**Calculated shear modulus and lattice parameter a of crystals of space group P-6m2 that contain selenium**

Calculations with rVV10 in the unnamed code provided the shear modulus and lattice parameter a of the 14 crystals of space group P-6m2 that contain selenium in the table.

\begin{tabular}{lrr}
\hline
crystal & shear modulus (GPa) & a (Å) \\
\hline
WMoSe2S2 & 34.94 & 3.2792 \\
W3MoSe8 & 33.14 & 3.3527 \\
WMoSe4 & 32.36 & 3.3540 \\
WMo3Se8 & 31.59 & 3.3547 \\
NbW3Se8 & 30.20 & 3.3892 \\
W2Te3Se & 30.18 & 3.5313 \\
WMoTe2Se2 & 30.04 & 3.4679 \\
MoTeSe & 28.94 & 3.4739 \\
NbWSe4 & 26.86 & 3.4269 \\
TiMo3Se8 & 26.07 & 3.3969 \\
GaInSeS & 15.95 & 3.8766 \\
GaTlSeS & 13.77 & 3.9265 \\
NbFeTe2Se2 & 12.57 & 3.5796 \\
NbSbSe4 & 9.26 & 3.6282 \\
\hline
\end{tabular}

Crystals with a larger lattice parameter a tend to have a lower shear modulus, although not without exception. W2Te3Se and TiMo3Se8 do not follow this trend. W2Te3Se has the larger lattice parameter a (3.5313 Å against 3.3969 Å), but its shear modulus is higher (30.18 GPa against 26.07 GPa). The lattice parameter a ranges from 3.2792 Å for WMoSe2S2 to 3.9265 Å for GaTlSeS. These results do not show that every listed crystal can be prepared. Some of the structures are hypothetical.